This screening covered 15 point defects in crystals that contain lithium. Their maximum atomic spin moment, distance to the site's neighbours and gap between filled and empty levels were computed with r2SCAN in VASP and are collected in the table.

| crystal | crystal structure | defect | max. spin moment of an atom (μB) | mean distance to neighbours (Å) | gap between filled and empty levels (eV) |
|---|---|---|---|---|---|
| LiC | Immm | Ga-doped, cell of 32 atoms | 0.30 | 1.78 | 1.0 |
| LiH | rock salt | 12.5% Ni | 0.76 | 1.80 | 0.0 |
| SrLiTiH6 | F-43m | Zn-doped, cell of 36 atoms | 0.97 | 1.84 | 0.0 |
| Li2ZrTeO6 | R3 | V-doped, cell of 40 atoms | 0.22 | 1.89 | 0.0 |
| LiNbO3 | R3c | Cr-doped, cell of 40 atoms | 1.02 | 1.93 | 0.4 |
| LiF | wurtzite | O-doped, cell of 36 atoms | 0.72 | 1.94 | 2.1 |
| KLiNb2O6 | C2 | Ti-doped, cell of 30 atoms | 0.43 | 1.95 | 1.7 |
| LiTaO3 | R3c | Zn-doped, cell of 40 atoms | 0.70 | 2.06 | 0.5 |
| Li3PO4 | Pmn2_1 | 8.33% Mn | 3.93 | 2.13 | 0.6 |
| Li3TaO4 | I-43m | Zn-doped, cell of 32 atoms | 0.41 | 2.14 | 0.6 |
| LiMnF3 | R-3 | Cd-doped, cell of 40 atoms | 4.61 | 2.42 | 0.4 |
| Li3SbTe4 | P-43m | P-doped, cell of 32 atoms | 0.29 | 2.60 | 0.0 |
| Li3BrCl2 | Immm | Se-doped, cell of 30 atoms | 0.47 | 2.68 | 1.2 |
| Li3NbS4 | P-43m | 12.5% As | 0.33 | 2.70 | 0.0 |
| LiInS2 | I-42d | 6.25% Sb | 0.34 | 2.78 | 0.8 |

Cd-doped LiMnF3 has the largest maximum atomic spin moment in the set, at 4.61 μB, while the smallest maximum atomic spin moment belongs to V-doped Li2ZrTeO6, at 0.22 μB. Set against the maximum atomic spin moment, the distance to the site's neighbours of these crystals shows no evident trend.